Calculated values of the density of states near the Fermi level and net spin moment per atom are reported for 10 films with (110) faces. All calculations were performed with VASP 6.6.1 at the PBEsol level. Prior to these calculations, all structures were relaxed with PBE.

| crystal | crystal structure | film | DOS within 0.2 eV of the Fermi level (states/eV per atom) | net moment per atom (μB) |
|---|---|---|---|---|
| FeRh(110) | CsCl type | 6.4 Å | 0.89 | 2.108 |
| MnAl2Cu(110) | P4/mmm | 8.0 Å | 0.58 | 0.674 |
| TiVGe4(110) | F222 | 8.6 Å | 0.63 | 0.166 |
| MnFe2Ni(110) | Pmmm | 4.1 Å | 1.13 | 2.510 |
| FeMo(110) | – | 9 Å, Fe at the surface | 1.06 | 1.271 |
| AlFe3(110) | – | 8 Å, Fe at the surface | 1.02 | 1.670 |
| V3Al2Fe5(110) | – | 10 Å, Al at the surface | 0.62 | 0.180 |
| CoSi(110) | CsCl type | 17.7 Å | 0.72 | 0.241 |
| Fe3Si(110) | Fm-3m | 5.9 Å | 0.98 | 1.552 |
| MnAl2Ni(110) | P4/mmm | 4.0 Å | 0.81 | 0.811 |

The highest density of states near the Fermi level is found for MnFe2Ni(110) (1.13 states/eV per atom), the lowest for MnAl2Cu(110) (0.58 states/eV per atom). Crystals with a larger net spin moment per atom tend to show a higher density of states near the Fermi level as well. This tendency is not followed by FeRh(110) and FeMo(110). Although the net spin moment per atom of FeRh(110) is larger (2.108 μB against 1.271 μB), its density of states near the Fermi level of 0.89 states/eV per atom is lower than the 1.06 states/eV per atom of FeMo(110). When the crystals are divided according to whether they contain iron, mean densities of states near the Fermi level of 0.95 states/eV per atom (for the 6 that do) and 0.69 states/eV per atom (for the others) are obtained.